### Crystals of space group I4/mmm that contain mercury: band gaps

Calculated values of band gaps follow for 6 crystals of space group I4/mmm that contain mercury. Method: PBE. Program: CP2K. The input structures had already been relaxed using PBEsol. Mean atomic mass comes from the chemical formula, not from the calculations.

```
crystal      band gap (eV)  mean atomic mass (u)
AlHg3                0.000                 157.2
HgSnPb2Te4           0.000                 155.5
Ba2Hg3As2O2          0.000                 117.6
Cs2HgO2              2.218                  99.7
Rb2HgO2              2.198                  80.7
K2HgO2               2.227                  62.2
```

The band gap neither rises nor falls all the way down the group: K2HgO2 2.227 eV, Rb2HgO2 2.198 eV, Cs2HgO2 2.218 eV. The trend is negative. Crystals whose mean atomic mass is higher usually show a smaller band gap. Cs2HgO2 and Rb2HgO2 do not fit. With 99.7 u against 80.7 u, Cs2HgO2 has the higher mean atomic mass. Its band gap, 2.218 eV, is nonetheless larger than that of Rb2HgO2, 2.198 eV.